I calculated the net spin moment per atom and band gap on the k-point mesh of 12 crystals that contain chromium with r2SCAN, using VASP, and collect the results in the table below. Before these calculations, I had relaxed all structures with PBE+U. Zero stands for any gap under 0.1 eV. The mean atomic mass column requires no calculation, as it is determined by the formula of each crystal.

```
crystal              net moment per atom (μB)  gap on the k-point mesh (eV)  mean atomic mass (u)
MnCrBi2O6 (C2/c)                         0.70                          0.63                 62.09
Cr2Ag5O6 (P-31m)                         0.38                          0.00                 56.87
Cr2In2O7 (R-3m)                          0.10                          0.00                 40.51
CsZnCrF6 (Imma)                          0.33                          2.45                 40.47
CsCrCoF6 (C2/m)                          0.33                          1.39                 39.76
Sr5Cr4NiO14 (C2/m)                       0.42                          0.00                 38.70
Ca2CrSbO5 (Ima2)                         0.00                          0.68                 37.10
LuMn3Cr4O12 (Im-3)                       1.20                          1.24                 36.99
Zn3CrFe8O16 (C222)                       1.29                          0.00                 33.96
Cr2SeO4F2 (C2/c)                         0.00                          0.72                 31.66
Rb2LiCr3F12 (R-3m)                       0.50                          2.33                 31.21
Na3Li2CrO4 (Pmn2_1)                      0.30                          0.76                 19.88
```

I see no systematic connection between the band gap on the k-point mesh and the net spin moment per atom in these data.